We report calculated change in volume per atom and maximum gap near the Fermi level for 13 point defects in crystals that contain cadmium. Calculations used r2SCAN in the unnamed plane-wave code.

| crystal | crystal structure | defect | change in volume (%) | max. gap near the Fermi level (eV) |
|---|---|---|---|---|
| CdHg2Te3 | C2 | Cu-doped, cell of 24 atoms | −3.42 | 0.821 |
| CdAs2 | I4_122 | Ir-doped, cell of 24 atoms | −2.71 | 0.268 |
| CdTe | wurtzite | 12.5% Ge | −2.64 | 0.794 |
| CdCuAgSiSe4 | I-4 | Zn-doped, cell of 32 atoms | −1.33 | 0.652 |
| Zn5CdTeSe5 | Cm | 10% Cu | −1.03 | 1.362 |
| Mg3Zn2CdO6 | P31m | Li-doped, cell of 36 atoms | −0.94 | 2.193 |
| In2CdO4 | spinel | Zn-doped, cell of 56 atoms | −0.88 | 1.249 |
| Zn2Cd3S5 | Cm | Mg-doped, cell of 30 atoms | −0.76 | 1.997 |
| Cd3SeS2 | P3m1 | 8.33% Ga | −0.58 | 0.925 |
| CdAg2GeTe4 | I-42m | Ga-doped, cell of 32 atoms | −0.40 | 0.207 |
| Cd2TeSe | P3m1 | Mg-doped, cell of 32 atoms | −0.36 | 0.745 |
| CdSiP2 | I-42d | Mg-doped, cell of 32 atoms | −0.23 | 1.602 |
| Cd5Se4S | Imm2 | 12.5% Br | 3.08 | 0.948 |

No clear relation between change in volume per atom and maximum gap near the Fermi level is apparent in this set. Among the listed crystals, change in volume per atom is largest for Cd5Se4S with 12.5% Br (3.08 %) and smallest for Cu-doped CdHg2Te3 (−3.42 %). For the subset of 3 crystals that contain sulfur, the mean change in volume per atom is 0.58 %. For the remaining crystals it is −1.39 %.